Crystals of two elements and their density and elastic constant C33

Calculations with CHGNet 0.3.0, carried out in the chgnet package, yielded the density and elastic constant C33 of the 6 crystals of two elements shown in the table.

| crystal | density (g/cm³) | C33 (GPa) |
|---|---|---|
| CaZn5 (P6/mmm) | 5.7 | 105.20 |
| NiSn (CsCl type) | 9.0 | 73.94 |
| WN (wurtzite) | 13.8 | 461.35 |
| GaSb (R-3m) | 5.3 | 63.97 |
| InAs (wurtzite) | 5.3 | 45.66 |
| Gd2O3 (P-3m1) | 8.3 | 168.64 |

As a rule, crystals whose density is higher also have a higher elastic constant C33. An exception is formed by NiSn and CaZn5: NiSn has the higher density (9.0 g/cm³ against 5.7 g/cm³), yet its elastic constant C33 is lower (73.94 GPa against 105.20 GPa).